Crystals of three elements: minimum optical phonon frequency and transverse speed of sound

The minimum optical phonon frequency and transverse speed of sound given here for 18 crystals of three elements are computed values. They come from MACE-MPA-0 calculations carried out with MACE 0.3.16. The mean atomic mass is derived from the formula of each crystal. It is not an output of the calculations.

| crystal | min. optical phonon at Γ (cm⁻¹) | transverse speed of sound (km/s) | mean atomic mass (u) |
|---|---|---|---|
| AlCu2Au (Pmmm) | 103.3 | 1.8 | 87.76 |
| ScNbO2 (R-3m) | 156.9 | 3.9 | 42.47 |
| GaIn3Pt2 (P-4m2) | 63.4 | 1.5 | 134.06 |
| Ta2NbN3 (Imm2) | 15.2 | 2.9 | 82.80 |
| GePb3C2 (Cm) | 29.9 | 1.4 | 119.71 |
| Fe2Ni3Pt (P4/mmm) | 78.2 | 2.7 | 80.47 |
| TiTaSi2 (R-3m) | 159.5 | 3.2 | 71.25 |
| Pd2W3Si4 (C2/m) | 57.5 | 2.1 | 97.41 |
| VMoN2 (Pmm2) | 170.2 | 4.4 | 43.73 |
| Cr3PO7 (R3m) | -94.4 | 2.9 | 27.18 |
| Ta3Nb5N8 (P-6m2) | 48.5 | 4.0 | 69.96 |
| In2Ni3Bi2 (C2/m) | 53.5 | 1.6 | 117.67 |
| Li3SbO4 (Pmn2_1) | 96.1 | 3.0 | 25.82 |
| K5Sr2As3 (I4/mmm) | 39.3 | 2.0 | 59.55 |
| Ta2CoMo (Heusler) | 128.6 | 2.6 | 129.20 |
| Sc5PtSb3 (P6_3/mcm) | 40.9 | 2.4 | 87.24 |
| TiAlCo2 (P4/mmm) | 181.9 | 3.5 | 48.18 |
| ScAlO3 (Imma) | -67.3 | 4.7 | 23.99 |

The minimum optical phonon frequency of TiAlCo2 is the highest in this set, at 181.9 cm⁻¹. At the other end, Cr3PO7 has a minimum optical phonon frequency of -94.4 cm⁻¹. No clear trend links the transverse speed of sound to the minimum optical phonon frequency here. Some phonon frequencies in the table may be negative. These are imaginary frequencies. Their presence means the structure cannot be stable in the form shown.